## Films that contain nickel: work function, density of states near the Fermi level and net spin moment per atom

This table gives calculated work function, density of states near the Fermi level and net spin moment per atom of 11 films that contain nickel. The calculations were done with BLYP in SIESTA. The calculations start from structures that had already been relaxed with PBEsol.

| crystal | crystal structure | film | work function (eV) | DOS within 0.2 eV of the Fermi level (states/eV per atom) | net moment per atom (μB) |
|---|---|---|---|---|---|
| FeCo2NiB2(110) | Fmm2 | 5.4 Å | 4.1 | 0.79 | 0.77 |
| MnCoNiPd(110) | Pmm2 | 6.3 Å | 4.2 | 0.89 | 1.62 |
| NiCu2Pt(010) | Cm | 7.9 Å | 4.1 | 0.91 | 0.14 |
| FeNiPd(010) | Imm2 | 8.8 Å | 4.0 | 1.02 | 1.31 |
| FeNi2Pt(110) | Imma | 4.2 Å | 4.7 | 1.06 | 1.16 |
| Mn2CoNi(110) | P4/mmm | 6.1 Å | 4.1 | 1.12 | 2.03 |
| MnFe3NiPt(110) | P4mm | 3.6 Å | 4.1 | 1.13 | 2.27 |
| FeCoNi(100) | I4mm | 3.7 Å | 3.7 | 1.19 | 1.75 |
| CoNiPt2(110) | Pmmm | 8.6 Å | 4.7 | 1.20 | 0.83 |
| NiMoSi(110) | half-Heusler | 9.8 Å | 4.1 | 1.22 | 0.24 |
| NiCu(11-20) | R-3m | 4.9 Å | 4.0 | 1.24 | 0.19 |

No consistent trend connects the net spin moments per atom to the densities of states near the Fermi level in this set.